# Calculated elastic constant C33, maximum zone-centre phonon frequency without LO shift, elastic constant C12 and elastic constant C13, crystals that contain indium

We calculate elastic constant C33, maximum zone-centre phonon frequency without LO shift, elastic constant C12 and elastic constant C13 for 9 crystals that contain indium with MACE-MPA-0+D3(BJ), running MACE, and list the results below.

```
crystal              C33 (GPa)  max. phonon at Γ, no LO shift (cm⁻¹)  C12 (GPa)  C13 (GPa)
Ga2In2TeSe3 (P3m1)       41.54                                 268.5         24         12
In2SeS (P-6m2)           52.52                                 289.5         29         11
Al3InO6 (R-3)           293.71                                 680.0        118         77
GaIn3Sb2As2 (P-4m2)      68.39                                 215.1         25         45
InSe (R3m)               35.92                                 221.7         25          9
Y2Sc4InN7 (I4mm)        344.08                                 620.8         80         99
InTe (P6_3/mmc)          31.65                                 197.1         20         11
ScZnInO4 (R3m)          201.78                                 584.6        139         84
ScAlInN3 (P3m1)         420.83                                 634.5        154        115
```

We see a general tendency for a higher maximum zone-centre phonon frequency without LO shift to go with a higher elastic constant C12. Not every pair follows the pattern. For Ga2In2TeSe3 and GaIn3Sb2As2, the maximum zone-centre phonon frequencies without LO shift are 268.5 cm⁻¹ and 215.1 cm⁻¹, so Ga2In2TeSe3 has the higher maximum zone-centre phonon frequency without LO shift, yet the elastic constants C12 are 24 GPa and 25 GPa, and the elastic constant C12 of Ga2In2TeSe3 is the lower one.